## Results for films that contain germanium: work function and density of states near the Fermi level

I used GPAW with RPBE to calculate the work function and density of states near the Fermi level for 8 films that contain germanium. The table gives the values I obtained. Before these calculations, I had relaxed the crystal structures with PBE.

<table>
<tr><th>crystal</th><th>crystal structure</th><th>film</th><th>work function (eV)</th><th>DOS within 0.2 eV of the Fermi level (states/eV per atom)</th></tr>
<tr><td>TiTaSi3Ge(100)</td><td>C2</td><td>6.4 Å</td><td>4.17</td><td>0.530</td></tr>
<tr><td>WSiGe(001)</td><td>Cmcm</td><td>11.6 Å</td><td>4.26</td><td>0.614</td></tr>
<tr><td>WMoSi2Ge2(100)</td><td>–</td><td>8 Å, Ge at the surface</td><td>4.31</td><td>0.585</td></tr>
<tr><td>NiPdSiGe(100)</td><td>Pmn2_1</td><td>7.0 Å</td><td>4.37</td><td>0.383</td></tr>
<tr><td>Si2Ge3Sn6Pb(100)</td><td>C2</td><td>6.6 Å</td><td>4.44</td><td>0.405</td></tr>
<tr><td>TiGe2(100)</td><td>Fddd</td><td>5.1 Å</td><td>4.52</td><td>0.489</td></tr>
<tr><td>TiSiGe(110)</td><td>F222</td><td>6.4 Å</td><td>4.53</td><td>0.523</td></tr>
<tr><td>Pt2SiGe(010)</td><td>P2_1/m</td><td>3.7 Å</td><td>4.66</td><td>0.629</td></tr>
</table>

For these crystals, knowing the work function does not tell me much about the density of states near the Fermi level. At the top of the range for density of states near the Fermi level is Pt2SiGe(010) with 0.629 states/eV per atom, and at the bottom is NiPdSiGe(100) with 0.383 states/eV per atom.